**Calculated values of mean nearest-neighbour distance and surface energy: films with (100) faces**

This entry collects mean nearest-neighbour distance and surface energy for 10 films with (100) faces. The values come from MACE-MPA-0 calculations carried out in MACE.

| crystal | crystal structure | film | mean nearest-neighbour distance (Å) | surface energy (J/m²) |
|---|---|---|---|---|
| MgScSe2I(100) | I-4m2 | 4.3 Å | 2.57 | 0.2 |
| Pb6SeS5(100) | C2/m | 19.2 Å | 2.88 | 0.3 |
| Al2O3(100) | C2/m | 17.4 Å | 1.80 | 0.6 |
| Y2ScInN4(100) | I-4m2 | 7.2 Å | 2.30 | 1.0 |
| LaLuO3(100) | Pnma | 12.0 Å | 2.20 | 1.1 |
| NiPdGe(100) | Pmn2_1 | 3.9 Å | 2.44 | 1.3 |
| Hf3Ge2(100) | P4/mbm | 7.1 Å | 2.71 | 2.0 |
| Al2CoCuRu2(100) | Cmmm | 4.1 Å | 2.48 | 2.1 |
| FeNi(100) | C2/m | 16.2 Å | 2.49 | 2.2 |
| TaWN2(100) | Imm2 | 4.4 Å | 2.05 | 2.2 |

The surface energy and the mean nearest-neighbour distance do not appear to be related in any consistent way here.